Band gap and effective electron mass computed for crystals that contain selenium

For 8 crystals that contain selenium, the band gap and effective electron mass given below were obtained from PBE+D3(BJ) calculations performed with SIESTA. The structures entering these calculations had been optimized with PBEsol. The mean atomic mass listed in the table follows from the composition and requires no calculation.

```
crystal,structure,mean atomic mass (u),band gap (eV),electron mass (mₑ)
Mg3ZnSe4,R-3m,56.77,1.08,0.3
Zn2CdSeS2,P3m1,64.38,0.94,0.1
RbSeCF3,P2_1/c,38.91,3.81,0.5
MgCd4Se5,I-4m2,86.88,1.08,0.1
Al2GaInSe6,Pm,71.23,0.89,0.2
Na3AsSe4,P-42_1c,57.47,0.49,0.4
NaAgB2Se4,I422,58.55,0.89,0.2
Cd2SeS,P3m1,83.96,0.97,0.1
```

Separating the 3 crystals that contain cadmium from the others gives mean values of the effective electron mass of 0.1 mₑ and 0.3 mₑ, respectively. The data indicate an inverse tendency: where the effective electron mass is larger, the mean atomic mass is mostly lower. An exception is Al2GaInSe6: its effective electron mass (0.2 mₑ) is larger than that of Zn2CdSeS2 (0.1 mₑ), yet its mean atomic mass (71.23 u) is higher than that of Zn2CdSeS2 (64.38 u).